Here are 11 aluminium-doped crystals. For each one we give the distance to the site's neighbours and change in volume per atom, calculated with PET-OMat-S in UPET 0.3.1.

```
crystal,crystal structure,defect,mean distance to neighbours (Å),change in volume (%)
Si4Ge,Imm2,"Al-doped, cell of 30 atoms",2.44,0.69
ZnCdTe2,P3m1,"Al-doped, cell of 36 atoms",2.71,0.67
MoSn3S8,R-3m,"Al-doped, cell of 24 atoms",2.46,-3.15
Zr5Ga2C3,R-3m,"Al-doped, cell of 30 atoms",3.18,0.35
LiC,Immm,"Al-doped, −1.5% biaxial strain in the (100) plane, cell of 32 atoms",1.82,4.09
GeSnO4,P-42_1m,"Al-doped, cell of 24 atoms",1.95,-3.37
Cd2HgSeS2,P3m1,"Al-doped, cell of 24 atoms",2.33,-1.45
ZrHfCrN3,P3m1,"Al-doped, cell of 36 atoms",2.08,0.17
Si5Ge3,R3m,"Al-doped, cell of 32 atoms",2.43,1.07
Mg2Zn3O5,R3m,"Al-doped, cell of 30 atoms",1.82,-0.31
Li3Ga2,R-3m,"Al-doped, cell of 35 atoms",2.89,0.47
```

Sort the crystals by the distance to the site's neighbours, and the change in volume per atom shows no clear pattern. Al-doped MoSn3S8 (2.46 Å) and Al-doped Si5Ge3 (2.43 Å) are nearly level in the distance to the site's neighbours. In the change in volume per atom they are clearly apart, at -3.15 % and 1.07 %.